Screening results: density of states near the Fermi level, surface energy and mean nearest-neighbour distance for films that contain niobium

We ran r2SCAN calculations in the unnamed plane-wave code for 12 films that contain niobium. The table gives the resulting density of states near the Fermi level, surface energy and mean nearest-neighbour distance for each of them.

<table>
<tr><th>crystal</th><th>crystal structure</th><th>film</th><th>DOS within 0.2 eV of the Fermi level (states/eV per atom)</th><th>surface energy (J/m²)</th><th>mean nearest-neighbour distance (Å)</th></tr>
<tr><td>TiNbO4(100)</td><td>Cmmm</td><td>6.6 Å</td><td>0.392</td><td>0.682</td><td>1.8960</td></tr>
<tr><td>NbGe2(11-20)</td><td>P6_222</td><td>8.2 Å</td><td>0.454</td><td>1.675</td><td>2.6257</td></tr>
<tr><td>NbB2(10-11)</td><td>P6/mmm</td><td>12.5 Å</td><td>0.253</td><td>1.825</td><td>1.9720</td></tr>
<tr><td>Nb2VSn(010)</td><td>Ama2</td><td>7.3 Å</td><td>1.009</td><td>2.148</td><td>2.5624</td></tr>
<tr><td>NbPt8(001)</td><td>I4/mmm</td><td>5.9 Å</td><td>0.897</td><td>2.308</td><td>2.7120</td></tr>
<tr><td>Nb2Cu3O8(010)</td><td>P-1</td><td>9.6 Å</td><td>0.351</td><td>2.368</td><td>1.8585</td></tr>
<tr><td>Nb7Ru(100)</td><td>I4/mmm</td><td>6.9 Å</td><td>1.127</td><td>2.468</td><td>2.7582</td></tr>
<tr><td>TaNbN(100)</td><td>P4/nmm</td><td>6.3 Å</td><td>0.680</td><td>2.611</td><td>2.1100</td></tr>
<tr><td>Nb8Au(110)</td><td>I4/mmm</td><td>20.5 Å</td><td>0.991</td><td>2.647</td><td>2.8084</td></tr>
<tr><td>Nb8Ru(101)</td><td>I4/mmm</td><td>6.1 Å</td><td>1.070</td><td>2.704</td><td>2.6217</td></tr>
<tr><td>TaNb2N3(11-20)</td><td>P-6m2</td><td>8.8 Å</td><td>0.513</td><td>3.288</td><td>2.1474</td></tr>
<tr><td>NbWCN(11-20)</td><td>P3m1</td><td>7.3 Å</td><td>0.521</td><td>3.478</td><td>2.1095</td></tr>
</table>

Nb7Ru(100) stands out with the highest density of states near the Fermi level in the table (1.127 states/eV per atom), and NbB2(10-11) has the lowest density of states near the Fermi level (0.253 states/eV per atom). Sorting the table by mean nearest-neighbour distance shows that the density of states near the Fermi level mostly increases along with it, in the sense that a larger mean nearest-neighbour distance tends to go with a higher density of states near the Fermi level.

Compare NbGe2(11-20) with TaNbN(100): the mean nearest-neighbour distance is larger for NbGe2(11-20) (2.6257 Å against 2.1100 Å), while the density of states near the Fermi level is lower (0.454 states/eV per atom against 0.680 states/eV per atom). Take NbGe2(11-20) and Nb8Ru(101). Their mean nearest-neighbour distance is almost the same, 2.6257 Å and 2.6217 Å, but the density of states near the Fermi level comes out clearly different, 0.454 states/eV per atom and 1.070 states/eV per atom.